This table collects 12 crystals of space group Cmc2_1 that contain oxygen. Their densities were calculated with VASP 6.6.1 at the PBE level. Unlike the other columns, the mean atomic mass is worked out from the formula alone.

```
crystal,mean atomic mass (u),density (g/cm³)
LaTaO4,64,7.56
In2Te2O,100,4.95
MgCd2O3,50,5.42
KHfO2,62,4.83
Mg2ZnO3,27,3.67
TiPbO4,53,6.88
SiO2,20,4.00
PbO2,80,9.96
Hg2O,139,9.52
Be2CdO3,30,5.30
Zn2BeO3,31,5.08
MgZn2O3,34,4.57
```

At the upper end of the density range is PbO2, with 9.96 g/cm³. At the lower end is Mg2ZnO3, with 3.67 g/cm³. Looking at density and mean atomic mass side by side, most crystals with a higher density also show a higher mean atomic mass. The trend does not hold for TiPbO4 and In2Te2O. TiPbO4 has a higher density than In2Te2O (6.88 g/cm³ and 4.95 g/cm³). Its mean atomic mass of 53 u is still lower than the 100 u of In2Te2O. Why is In2Te2O less dense than TiPbO4 despite its heavier atoms? Each atom occupies more space (33.6 Å³ against 12.8 Å³), and that outweighs the extra mass. The mean density is 4.44 g/cm³ for the 3 crystals that contain zinc and 6.49 g/cm³ for all the others.